**Table of degree of spin polarisation near the Fermi level, density of states near the Fermi level and maximum atomic spin moment: crystals that contain oxygen**

The table below lists the degree of spin polarisation near the Fermi level, density of states near the Fermi level and maximum atomic spin moment of 8 crystals that contain oxygen. I calculated all values with LDA in VASP 6.6.1. I did not relax the structures again, as this had been done beforehand with PBE.

| crystal | structure | degree of spin polarisation (%) | DOS within 0.2 eV of the Fermi level (states/eV per atom) | max. spin moment of an atom (μB) |
|---|---|---|---|---|
| NaLaVO4 | I4mm | 84 | 0.50 | 0.652 |
| Sc2CoRuO6 | C2/m | 83 | 0.52 | 1.353 |
| SrHfTi2O6 | R32 | 17 | 0.54 | 0.384 |
| TiHClO | Pmm2 | 7 | 0.57 | 0.757 |
| TiRuO4 | Cmmm | 34 | 0.63 | 0.668 |
| LaTiO3 | P3m1 | 70 | 0.64 | 0.725 |
| NbRuO4 | Cmmm | 36 | 0.68 | 0.608 |
| MnFeO2 | I4_1/amd | 36 | 0.88 | 4.033 |

In this table MnFeO2 has the largest maximum atomic spin moment, 4.033 μB, and SrHfTi2O6 the smallest, 0.384 μB. In this table I find no clear relation between the density of states near the Fermi level and the maximum atomic spin moment.